### Computed band gap and effective electron mass of crystals that contain selenium

Each row holds one of 8 crystals that contain selenium. The columns give the band gap and effective electron mass, calculated with LDA in CP2K 2026.2. A prior relaxation with PBEsol provided the structures for these calculations.

```
crystal       structure  band gap (eV)  electron mass (mₑ)
Rb2CdSeSO6         R-3m           3.17                 0.6
Rb6Te2Se           Immm           1.71                 0.3
Rb6TeSe2           Immm           1.70                 0.3
Ge2Se3S              P1           1.39                 1.1
Mn2TeSe            C222           1.02                 1.2
ZnCd3SeS3          Ima2           0.74                 0.1
Mn2SeSO8           Amm2           0.49                 1.2
Zn8Cd2TeSeS8         Pm           0.45                 0.1
```

A mean effective electron mass of 0.3 mₑ holds for the 3 crystals that contain cadmium. The remaining crystals give a mean of 0.8 mₑ. In this table, the band gap does not follow the effective electron mass in any clear way. Whether all of these crystals can be produced is not settled by these calculations. Some are known only as computed structures.